### Point defects in crystals that contain selenium and their maximum shift of a host atom and maximum gap near the Fermi level

Below are 7 point defects in crystals that contain selenium. We calculated their maximum shift of a host atom and maximum gap near the Fermi level with PBE, using VASP.

```
crystal     crystal structure                                                       defect  max. shift of a host atom (Å)  max. gap near the Fermi level (eV)
GeSb2Te3Se                  –  Te vacancy (next to 3 Ge and 3 Sb), sheet, cell of 27 atoms                          0.298                                 0.4
GeSe2                   I-42d                                 Ge vacancy, cell of 23 atoms                          0.910                                 1.3
MgZnTeSe                 P3m1                            Te interstitial, cell of 37 atoms                          1.526                                 0.7
InAgTeSe           I2_12_12_1                            In interstitial, cell of 33 atoms                          1.466                                 0.3
Cd5TeSe4                  R3m                   Se vacancy (site 1 of 4), cell of 29 atoms                          0.702                                 0.5
Zn4CdSeS4                 R3m                   Zn vacancy (site 1 of 4), cell of 29 atoms                          0.225                                 1.2
Cd5Se2S3                  R3m                   Se vacancy (site 2 of 2), cell of 29 atoms                          0.554                                 0.9
```

Plot maximum shift of a host atom against maximum gap near the Fermi level for these crystals. The points show no clear pattern. Group the crystals by whether they contain tellurium. The 4 that do have a mean maximum gap near the Fermi level of 0.5 eV. Those that do not have a mean of 1.1 eV. Of all crystals in the table, the Ge vacancy in GeSe2 has the largest maximum gap near the Fermi level (1.3 eV). The In interstitial in InAgTeSe has the smallest maximum gap near the Fermi level (0.3 eV).